Below are 20 crystals that contain antimony. For each one, the table shows the minimum optical phonon frequency, maximum zone-centre phonon frequency without LO shift and formation energy that come out of our PBEsol calculations in VASP.

| crystal | structure | min. optical phonon at Γ (cm⁻¹) | max. phonon at Γ, no LO shift (cm⁻¹) | formation energy (eV/atom) |
|---|---|---|---|---|
| MoSbN | P4/nmm | −137.1 | 589 | 0.3752 |
| LiAgSb2 | P4/nmm | −46.6 | 226 | −0.1627 |
| Cd2SbBr | P3m1 | 19.5 | 176 | −0.2455 |
| AlIn5Sb3As3 | P3m1 | 23.6 | 333 | −0.1237 |
| In5SbP4 | R3m | 26.8 | 319 | −0.1407 |
| In5Sb3As2 | Imm2 | 27.5 | 210 | −0.1107 |
| CuSiSb2 | P4/mmm | 28.1 | 151 | 0.3783 |
| GaIn4SbAs4 | R3m | 29.1 | 245 | −0.1819 |
| Ga3In2Sb5 | Imm2 | 31.4 | 213 | −0.0885 |
| In2BSbAs2 | I-4m2 | 32.0 | 447 | 0.2486 |
| AlInSbAs | P-4m2 | 39.6 | 330 | −0.1617 |
| Al3GaSbAs3 | R3m | 43.3 | 371 | −0.3015 |
| Cu2AuSb | F-43m | 53.2 | 109 | 0.1994 |
| Al4Sb3P | Pmm2 | 56.6 | 393 | −0.1900 |
| Ga4SbAs5 | I-4 | 60.7 | 248 | −0.1034 |
| GaBSbP | P3m1 | 73.8 | 669 | −0.0155 |
| GaSbP6 | R3m | 79.4 | 387 | −0.0213 |
| KNa2Sb | Heusler | 91.5 | 146 | −0.4367 |
| MnCu2Sb | Heusler | 114.7 | 162 | 0.2519 |
| InNiSb | half-Heusler | 142.8 | 163 | −0.1904 |

CuSiSb2 has the highest formation energy in the table, 0.3783 eV/atom, and KNa2Sb has the lowest, −0.4367 eV/atom. If we plot maximum zone-centre phonon frequency without LO shift against formation energy for these crystals, we get no clear pattern.

When a phonon frequency in the table shows up negative, read it as imaginary. An imaginary frequency means the crystal does not stay stable in this form. Keep in mind that calculations like these cannot show whether every one of these crystals can be made. Some exist only on paper.